## Crystals of three elements: band gaps

We take 10 crystals of three elements and compare their band gaps, calculated with r2SCAN+D3(BJ) using VASP 6.6.1. We used structures already relaxed with rev-vdW-DF2 and did not relax them again. The formula alone gives the mean atomic mass. It does not depend on the calculations.

| crystal | band gap (eV) | mean atomic mass (u) |
|---|---|---|
| Ga3In5S8 (Cm) | 1.26 | 65.0 |
| Ta3MoSe8 (Imm2) | 0.00 | 105.9 |
| ZnHgS2 (P-3m1) | 0.82 | 82.5 |
| As4Te3S3 (Cm) | 0.53 | 77.9 |
| GaIn7S8 (Cm) | 1.10 | 70.6 |
| HgZnTe2 (C2/m) | 0.18 | 130.3 |
| TaMo3Se8 (Imm2) | 0.00 | 91.7 |
| Ga2NiS4 (C2/m) | 0.97 | 46.6 |
| ZnHgSe2 (P-3m1) | 0.72 | 106.0 |
| CuBiO2 (Pma2) | 1.11 | 76.1 |

Crystals with a larger band gap tend to have a lower mean atomic mass, though not in every case. Take ZnHgSe2 and TaMo3Se8: the band gap is larger for ZnHgSe2 (0.72 eV against 0.00 eV), but the mean atomic mass is higher (106.0 u against 91.7 u). The 3 crystals that contain gallium have a mean band gap of 1.11 eV. For the others it is 0.48 eV.